Computed mean nearest-neighbour distance and Young's modulus for crystals of space group Cm

Using PET-MAD-S 1.6 as implemented in UPET, we obtain the mean nearest-neighbour distance and Young's modulus of 8 crystals of space group Cm, shown in the table.

| crystal | mean nearest-neighbour distance (Å) | Young's modulus (GPa) |
|---|---|---|
| TaNb3N5 | 2.11 | 339.2 |
| Ti2WMoO8 | 1.86 | 176.7 |
| Si2GeSn2C3 | 1.91 | 122.9 |
| Al6GaAs6P | 2.44 | 102.2 |
| Cu5TeS4 | 2.26 | 53.1 |
| MgZn3Cd2Hg2Se8 | 2.52 | 52.0 |
| AlGa2Au3Te6 | 2.64 | 40.0 |
| Sb4As2PNF2 | 2.20 | 31.5 |

- Of all crystals listed, AlGa2Au3Te6 shows the largest mean nearest-neighbour distance, at 2.64 Å, while Ti2WMoO8 shows the smallest, at 1.86 Å.
- In most cases, the crystal with the higher Young's modulus has the smaller mean nearest-neighbour distance.
- The tendency does not hold for Al6GaAs6P and Sb4As2PNF2. With a Young's modulus of 102.2 GPa, Al6GaAs6P exceeds Sb4As2PNF2 (31.5 GPa) in this respect, but its mean nearest-neighbour distance of 2.44 Å is larger than that of Sb4As2PNF2, which is 2.20 Å.